### The formation energy, mean nearest-neighbour distance and band gap of crystals that contain selenium

Calculated formation energy, mean nearest-neighbour distance and band gap are given for 9 crystals that contain selenium. The calculations were done with r2SCAN in VASP.

| crystal | formation energy (eV/atom) | mean nearest-neighbour distance (Å) | band gap (eV) |
|---|---|---|---|
| IrSe2 (rutile) | -0.12 | 2.462 | 0.000 |
| Sn4Te3Se (C2/m) | -0.29 | 3.094 | 0.000 |
| NaTlSe2 (I-4m2) | -0.34 | 2.960 | 0.000 |
| Zn3PtTeSe3 (P4/mmm) | -0.36 | 2.696 | 0.000 |
| Cd2SnTe2Se (P-3m1) | -0.42 | 2.991 | 0.000 |
| ZnCd5Te3Se3 (Cm) | -0.64 | 2.663 | 0.835 |
| Mn4Hg2SeS5 (P3m1) | -0.76 | 2.476 | 0.302 |
| ZrSnSe4 (I-4) | -0.78 | 2.547 | 1.233 |
| CaMg2CdSe4 (Cm) | -1.40 | 2.613 | 2.477 |

When the crystals are compared, a larger band gap is usually matched by a lower formation energy. Against this tendency, the formation energy of ZnCd5Te3Se3 (-0.64 eV/atom) is higher than that of Mn4Hg2SeS5 (-0.76 eV/atom), although ZnCd5Te3Se3 has a larger band gap (0.835 eV against 0.302 eV). Averaged over the 3 crystals that contain cadmium, the formation energy is -0.82 eV/atom. Averaged over the others, it is -0.44 eV/atom. At the top of the range in formation energy stands IrSe2, with -0.12 eV/atom. At the bottom stands CaMg2CdSe4, with -1.40 eV/atom.